### Calculated density, transverse speed of sound and net spin moment per atom for crystals of two elements

This entry covers 8 crystals of two elements. Their density, transverse speed of sound and net spin moment per atom come from PBE calculations run in VASP 6.6.1.

```
crystal   structure  density (g/cm³)  transverse speed of sound (km/s)  net moment per atom (μB)
FeO            R-3m            6.138                             2.885                       0.0
NiCu         P4/mmm            8.941                             2.639                       0.3
NiIr3    Cu3Au type           19.091                             2.827                       0.4
Co3Cu    Cu3Au type            8.921                             3.018                       1.3
Fe3Sn    Cu3Au type            8.582                             2.627                       1.7
NdSe      rock salt            6.752                             1.989                       1.8
Mn4P          Pm-3m            5.185                             2.521                       2.6
EuS       rock salt            6.139                             2.546                       3.5
```

The highest transverse speed of sound belongs to Co3Cu, and the lowest to NdSe. A higher transverse speed of sound tends to come with a smaller net spin moment per atom in this table. Co3Cu does not fit this tendency. Its transverse speed of sound is higher than that of NiCu (3.018 km/s against 2.639 km/s), yet its net spin moment per atom is larger (1.3 μB against 0.3 μB). The same break in the trend shows up for EuS and NdSe. Although EuS has the higher transverse speed of sound of the two (2.546 km/s versus 1.989 km/s), its net spin moment per atom (3.5 μB) is larger than that of NdSe (1.8 μB).